All values of density and lattice parameter c in this table come from MACE-MPA-0 calculations performed with MACE on 6 crystals of space group P-62m that contain boron.

| crystal | density (g/cm³) | c (Å) |
|---|---|---|
| HfCoB | 11.70 | 3.3166 |
| NbFeB | 8.07 | 3.2281 |
| TaFeB | 12.49 | 3.2025 |
| Ni6Sn2B | 8.81 | 3.0370 |
| VFeB | 7.05 | 2.9427 |
| Ti3Ni3Si2B | 5.79 | 2.7961 |

Among these crystals, TaFeB has the highest density, 12.49 g/cm³, and Ti3Ni3Si2B the lowest density, 5.79 g/cm³. There is a general tendency for the lattice parameter c to be larger where the density is higher. An exception is TaFeB: its density (12.49 g/cm³) is higher than that of HfCoB (11.70 g/cm³), yet its lattice parameter c, 3.2025 Å, is smaller than that of HfCoB (3.3166 Å). The series VFeB 7.05 g/cm³, NbFeB 8.07 g/cm³, TaFeB 12.49 g/cm³ shows a steady rise of the density as one element is exchanged for those below it in its group.